The table below lists the band gap, formation energy and density of 20 crystals of space group R3 that contain antimony, as calculated with r2SCAN in VASP 6.6.1.

```
crystal      band gap (eV)  formation energy (eV/atom)  density (g/cm³)
Au4SnSb                0.0                       0.054            13.66
Ga3SbN2                0.0                      -0.080             5.62
Ag6SbPSe6              1.1                      -0.147             6.19
Ag6SbPS6               1.3                      -0.193             5.35
Pt4Bi7Sb               0.0                      -0.293            12.82
Ni4Sb3S5               0.0                      -0.319             6.25
Pd4Sb4Te3Se            0.0                      -0.392             8.08
Pd4Sb4TeSe3            0.0                      -0.424             7.91
Pt4Bi3Sb5              0.0                      -0.427            11.63
Pt4BiSb7               0.0                      -0.500            10.96
RhIr3Sb4Se4            1.2                      -0.581            10.19
Rh3IrSb4Se4            0.8                      -0.623             8.98
K6NbSbSe8              1.9                      -1.180             3.45
FeRuSb2O6              0.0                      -1.240             6.36
Na2BiSbO6              2.1                      -1.581             5.77
NaFeSb2O6              1.4                      -1.604             5.05
Li2SbAsO6              4.0                      -1.827             4.92
KNaSb2O6               3.4                      -1.830             4.64
Li7SbO6                4.6                      -2.073             3.46
Sc2TiSbO6              0.7                      -2.979             4.77
```

With densities of 3.45 g/cm³ and 3.46 g/cm³, K6NbSbSe8 and Li7SbO6 are almost alike in this respect, yet the band gap is 1.9 eV for the one and 4.6 eV for the other. A general tendency may be observed here: the higher the density, the smaller, as a rule, the band gap. Consider, as a counterexample, RhIr3Sb4Se4 and Ga3SbN2. The density is 10.19 g/cm³ for RhIr3Sb4Se4 and 5.62 g/cm³ for Ga3SbN2, whereas the band gap is 1.2 eV and 0.0 eV, so the band gap of RhIr3Sb4Se4 is larger despite its higher density. For the 7 crystals that contain oxygen, the mean band gap amounts to 2.3 eV, compared with 0.5 eV for the remainder of the table. These calculations say nothing about whether all of the crystals can be made. Some are purely hypothetical and exist only on paper.